## Crystals of space group Pm, calculated formation energy, density and mean nearest-neighbour distance

Below are formation energy, density and mean nearest-neighbour distance of 10 crystals of space group Pm. All values were calculated with PBEsol in VASP.

```json
[
  {"crystal": "Fe3Pt5", "formation energy (eV/atom)": -0.097, "density (g/cm³)": 17.01, "mean nearest-neighbour distance (Å)": 2.5953},
  {"crystal": "Hf2TaCN2", "formation energy (eV/atom)": -1.501, "density (g/cm³)": 14.22, "mean nearest-neighbour distance (Å)": 2.2238},
  {"crystal": "Al2Ni2Cu3Pt3", "formation energy (eV/atom)": -0.224, "density (g/cm³)": 12.12, "mean nearest-neighbour distance (Å)": 2.5317},
  {"crystal": "NiPt2RuSi4", "formation energy (eV/atom)": -0.690, "density (g/cm³)": 9.95, "mean nearest-neighbour distance (Å)": 2.3808},
  {"crystal": "Zr4HfAlN6", "formation energy (eV/atom)": -1.787, "density (g/cm³)": 8.06, "mean nearest-neighbour distance (Å)": 2.1803},
  {"crystal": "Al3Ga5In2N10", "formation energy (eV/atom)": -0.412, "density (g/cm³)": 6.84, "mean nearest-neighbour distance (Å)": 2.1074},
  {"crystal": "Ga3In2B3N8", "formation energy (eV/atom)": -0.302, "density (g/cm³)": 6.04, "mean nearest-neighbour distance (Å)": 1.7223},
  {"crystal": "ScAlGaInN4", "formation energy (eV/atom)": -0.895, "density (g/cm³)": 5.05, "mean nearest-neighbour distance (Å)": 1.9586},
  {"crystal": "Si4Ge2SnC", "formation energy (eV/atom)": 0.245, "density (g/cm³)": 4.19, "mean nearest-neighbour distance (Å)": 2.1803},
  {"crystal": "Si5Ge5C2", "formation energy (eV/atom)": 0.360, "density (g/cm³)": 4.16, "mean nearest-neighbour distance (Å)": 2.1713}
]
```

The largest mean nearest-neighbour distance belongs to Fe3Pt5 (2.5953 Å), the smallest to Ga3In2B3N8 (1.7223 Å). Where the mean nearest-neighbour distance is larger, the density is usually higher too. An exception: Si5Ge5C2 has a larger mean nearest-neighbour distance than Ga3In2B3N8 (2.1713 Å against 1.7223 Å), while its density is lower (4.16 g/cm³ against 6.04 g/cm³). A further exception: Si4Ge2SnC has a larger mean nearest-neighbour distance than Al3Ga5In2N10, 2.1803 Å against 2.1074 Å, but its density is lower, 4.19 g/cm³ against 6.84 g/cm³.